Calculated estimated Vickers hardness, mean nearest-neighbour distance and Debye temperature of crystals that contain gallium

The following table summarises the estimated Vickers hardness, mean nearest-neighbour distance and Debye temperature of 8 crystals that contain gallium, each calculated with MACE-MPA-0+D3(BJ) as implemented in MACE.

| crystal | estimated Vickers hardness (GPa) | mean nearest-neighbour distance (Å) | elastic Debye temperature (K) |
|---|---|---|---|
| Al2Ga4Sb3P3 (Pmm2) | 5.1 | 2.45 | 314 |
| GaAlAs2 (P3m1) | 5.0 | 2.46 | 321 |
| Ga4SbAsP2 (P-42m) | 5.8 | 2.42 | 327 |
| AlGaIn2Sb3As (Pmm2) | 3.2 | 2.62 | 215 |
| AlGaInAs3 (P3m1) | 4.1 | 2.48 | 271 |
| GaAlN2 (P3m1) | 16.1 | 1.91 | 708 |
| GaAlSb2 (P3m1) | 3.9 | 2.65 | 250 |
| GaAlP2 (P3m1) | 6.5 | 2.36 | 444 |

Of all entries, GaAlN2 shows the highest estimated Vickers hardness, at 16.1 GPa, while AlGaIn2Sb3As shows the lowest estimated Vickers hardness, at 3.2 GPa. In most cases, a higher estimated Vickers hardness goes together with a higher Debye temperature. A comparison of Al2Ga4Sb3P3 with GaAlAs2 runs against this tendency: Al2Ga4Sb3P3 has a higher estimated Vickers hardness (5.1 GPa against 5.0 GPa), and yet its Debye temperature, 314 K, is lower than the 321 K of GaAlAs2.